The values below are effective electron mass and band gap of 8 crystals of four elements, computed with revPBE+D3(BJ) as implemented in CP2K. Before these calculations, all structures had been relaxed with PBE.

\begin{tabular}{lrr}
\hline
crystal & electron mass (mₑ) & band gap (eV) \\
\hline
Na5SrCaP3 (I-4m2) & 0.2 & 0.73 \\
SrZnTeO (Cmcm) & 0.2 & 1.43 \\
AlGa2BAs4 (Pm) & 0.2 & 0.51 \\
Si2GeSn3N8 (Pm) & 0.2 & 1.12 \\
SrMgTeO (Cmcm) & 0.2 & 1.76 \\
Sb2AsPO10 (C2) & 0.6 & 2.04 \\
Al3As2PO12 (C2) & 0.7 & 4.20 \\
Al3AsP2O12 (C2) & 1.0 & 4.53 \\
\hline
\end{tabular}

In this table, effective electron mass and band gap tend to rise together. Averaged over the 5 crystals that contain oxygen, the band gap is 2.79 eV, compared with 0.79 eV for the rest. The band gap ranges from 0.51 eV for AlGa2BAs4 to 4.53 eV for Al3AsP2O12. revPBE+D3(BJ) usually underestimates band gaps compared with measurement.